This table covers 9 crystals of three elements. Its columns give the mean nearest-neighbour distance and effective hole mass. The numbers come from optB88-vdW calculations run in CP2K.

| crystal | structure | mean nearest-neighbour distance (Å) | hole mass (mₑ) |
|---|---|---|---|
| Si4SnC5 | Cm | 1.91 | 0.63 |
| HfSnO3 | R-3 | 2.10 | 0.61 |
| ScGaN2 | P3m1 | 2.01 | 2.28 |
| Sn2PF | Pmn2_1 | 2.49 | 0.64 |
| TiPdGe | half-Heusler | 2.59 | 0.88 |
| Li3NbS4 | P-43m | 2.37 | 2.02 |
| AlAgTe2 | I-42d | 2.70 | 0.26 |
| WMo3Te8 | Imm2 | 2.77 | 1.36 |
| Ca2PCl | R-3m | 2.88 | 0.73 |

- We looked for a connection between the effective hole mass and the mean nearest-neighbour distance. In this table, none is clearly visible.
- Compare Si4SnC5 and Sn2PF. Their effective hole mass is almost the same, 0.63 mₑ and 0.64 mₑ. Their mean nearest-neighbour distance is clearly different, 1.91 Å and 2.49 Å.
- Let us start with the mean nearest-neighbour distance. Ca2PCl has the largest mean nearest-neighbour distance in the table, at 2.88 Å. Si4SnC5 has the smallest, at 1.91 Å.